### Results for crystals that contain sodium: Young's modulus and minimum optical phonon frequency

For each of 8 crystals that contain sodium, the table gives Young's modulus and minimum optical phonon frequency. Values are results of PET-OMat-S calculations carried out with UPET 0.3.1.

| crystal | structure | Young's modulus (GPa) | min. optical phonon at Γ (cm⁻¹) |
|---|---|---|---|
| Na2MnCoAs2 | P-4m2 | 66.0 | 107.90 |
| Na6WPbO8 | P2 | 92.5 | 48.69 |
| NaGe5 | P-42_1m | 69.2 | 31.81 |
| RbNaNbSe2 | P3m1 | 21.0 | 51.62 |
| NaCrSeS | R3m | 78.0 | 122.64 |
| NaScBi2As2 | Pmm2 | 37.9 | 36.58 |
| NaSi5 | P-42_1m | 113.5 | 75.38 |
| Na4VO4 | I-4 | 42.4 | 123.79 |

In these data the minimum optical phonon frequency is not a useful indicator of the Young's modulus.